### Point defects in crystals that contain platinum and their calculated change in volume per atom and distance to the site's neighbours

Each of the 10 point defects in crystals that contain platinum in the table was calculated with LDA using GPAW, and the columns give their change in volume per atom and distance to the site's neighbours.

\begin{tabular}{lrrrr}
\hline
crystal & crystal structure & defect & change in volume (\%) & mean distance to neighbours (Å) \\
\hline
Ti2PtIrSi4 & Pm & 25\% Hf, +1.5\% biaxial strain in the (100) plane & 1.653 & 2.824 \\
Pt2Bi3 & P6\_3/mmc & 16.7\% Pb & -0.516 & 2.809 \\
Pt3IrMo4 & Pmm2 & 25\% Ta & 1.805 & 2.760 \\
AgPt3 & Cu3Au type & 16.7\% Ga & -0.543 & 2.759 \\
PtSi & Pnma & 25\% Zr & 6.725 & 2.757 \\
AgPt & R-3m & 25\% Li & -2.848 & 2.753 \\
Al7Pt3 & Im-3m & 7.14\% Ge & 0.269 & 2.569 \\
PtIrO4 & P-3m1 & 25\% Cl, −1.6\% biaxial strain in the (0001) plane & 13.000 & 2.431 \\
PtSeS & P2\_1/m & 25\% P & -3.231 & 2.384 \\
PtS & P4\_2/mmc & 25\% P & -0.010 & 2.278 \\
\hline
\end{tabular}

The change in volume per atom ranges from -3.231 % for PtSeS with 25% P to 13.000 % for PtIrO4 with 25% Cl. The distance to the site's neighbours does not follow the change in volume per atom in any recognisable way here. The 3 crystals that contain iridium have a mean change in volume per atom of 5.486 %, compared with -0.022 % for the rest.